### Worked example: mean nearest-neighbour distance, density and formation energy of crystals that contain carbon

Let us work through a set of 12 crystals that contain carbon. Their mean nearest-neighbour distance, density and formation energy were calculated with MACE 0.3.16 at the MACE-MPA-0 level and are listed below. Note the difference in kind here: the mean atomic mass comes from the formula alone, not from the calculations.

```
crystal,structure,mean nearest-neighbour distance (Å),mean atomic mass (u),density (g/cm³),formation energy (eV/atom)
VGeSnC,P3m1,2.22,63.6,5.833,0.6062
TiMo2Si2C5,R3m,1.95,35.6,4.937,0.0718
NbVSiC,P4/mmm,2.29,46.0,6.055,-0.0493
Ca3HfAs2C,P-6m2,2.65,65.8,4.347,-0.4401
V2AlC,P6_3/mmc,2.20,35.2,4.845,-0.5425
Hf3WMo2C3N3,P31m,2.20,82.4,12.100,-0.5635
NbVCN,Pmm2,2.15,42.5,6.904,-0.5795
Ti2SiC,Pmmn,2.18,34.0,4.340,-0.5908
Gd2YSbC,P4/mmm,2.66,107.4,7.432,-0.6570
CO2,Ima2,1.40,14.7,2.539,-1.0023
ZrHf4C4N,R3m,2.30,86.7,11.543,-1.1946
Si3CO8,P1,1.53,18.7,2.110,-2.4220
```

- The highest density in the table belongs to Hf3WMo2C3N3 (12.100 g/cm³). The lowest belongs to Si3CO8 (2.110 g/cm³).
- Comparing the columns, crystals with a higher density mostly have a higher mean atomic mass as well.
- Compare NbVCN and Ca3HfAs2C. NbVCN has the higher density, 6.904 g/cm³ against 4.347 g/cm³. But its mean atomic mass, 42.5 u, is lower than the 65.8 u of Ca3HfAs2C.
- With a volume per atom of 25.1 Å³ against 10.2 Å³ for NbVCN, the roomier structure of Ca3HfAs2C makes it the less dense crystal, even though its atoms are heavier.
- Here is one more exception to the tendency. Compare Hf3WMo2C3N3 (density: 12.100 g/cm³, mean atomic mass: 82.4 u) with Gd2YSbC (density: 7.432 g/cm³, mean atomic mass: 107.4 u). Of the two, Hf3WMo2C3N3 has the higher density, but its mean atomic mass is lower.
- The reason Gd2YSbC is less dense than Hf3WMo2C3N3, despite its heavier atoms, is the volume per atom, 24.0 Å³ for Gd2YSbC against 11.3 Å³ for Hf3WMo2C3N3.
- Among the crystals, 3 contain nitrogen. Their density averages 10.182 g/cm³, and that of the other crystals averages 4.715 g/cm³.